## Elastic constant C33 and maximum zone-centre phonon frequency without LO shift for a set of crystals of three elements

For 11 crystals of three elements, we calculated elastic constant C33 and maximum zone-centre phonon frequency without LO shift with LDA, using SIESTA 5.4.2. The results are given in the following table.

| crystal | structure | C33 (GPa) | max. phonon at Γ, no LO shift (cm⁻¹) |
|---|---|---|---|
| ScBN2 | P4/mmm | 384 | 743 |
| Sc2Te2Se | R-3m | 66 | 250 |
| PtMoTe4 | P-6m2 | 59 | 270 |
| ZrSiC2 | P-6m2 | 216 | 806 |
| SrAgO2 | P4/mmm | 155 | 596 |
| VWN2 | P-3m1 | 908 | 657 |
| TaMoS4 | P-6m2 | 77 | 451 |
| CdGeN2 | R-3m | 272 | 899 |
| Zn3CdCl8 | R-3m | 32 | 273 |
| LiNbO3 | R3c | 252 | 890 |
| ScInN2 | P3m1 | 153 | 572 |

At the upper end of the elastic constant C33 column stands VWN2 with 908 GPa. At the lower end stands Zn3CdCl8 with 32 GPa. The maximum zone-centre phonon frequency without LO shift and the elastic constant C33 tend to rise together: a higher maximum zone-centre phonon frequency without LO shift usually comes with a higher elastic constant C33. Against this trend, LiNbO3 has a higher maximum zone-centre phonon frequency without LO shift than VWN2 (890 cm⁻¹ versus 657 cm⁻¹), and still the elastic constant C33 of LiNbO3 is lower: 252 GPa against 908 GPa.